Below you will find 11 crystals with the half-Heusler structure that contain silicon. Their lattice parameter a and density of states near the Fermi level were computed with r2SCAN in GPAW.

```
crystal,a (Å),DOS within 0.2 eV of the Fermi level (states/eV per atom)
TiCoSi,5.5444,1.79
PtMoSi,5.8955,1.25
VNiSi,5.4591,1.15
HfCoSi,5.7673,0.91
VPtSi,5.8030,0.65
NiPdSi,5.5624,0.56
NiMoSi,5.5821,0.43
PdMoSi,5.9095,0.42
CdPtSi,6.0876,0.40
PtSiPb,6.3315,0.37
ZnPtSi,5.8110,0.37
```

The largest lattice parameter a in the table belongs to PtSiPb (6.3315 Å). The smallest lattice parameter a belongs to VNiSi (5.4591 Å). Crystals with a larger lattice parameter a tend to have a lower density of states near the Fermi level, though not in every case. Not every pair follows this. For PtMoSi the lattice parameter a is 5.8955 Å and the density of states near the Fermi level is 1.25 states/eV per atom. For NiPdSi they are 5.5624 Å and 0.56 states/eV per atom. So the larger lattice parameter a here comes with the higher density of states near the Fermi level. PtMoSi and PdMoSi have nearly the same lattice parameter a (5.8955 Å and 5.9095 Å), but their density of states near the Fermi level differs clearly: 1.25 states/eV per atom against 0.42 states/eV per atom. Crystals that contain nickel (3 of them) have a mean lattice parameter a of 5.5345 Å, whereas the other crystals average 5.8937 Å.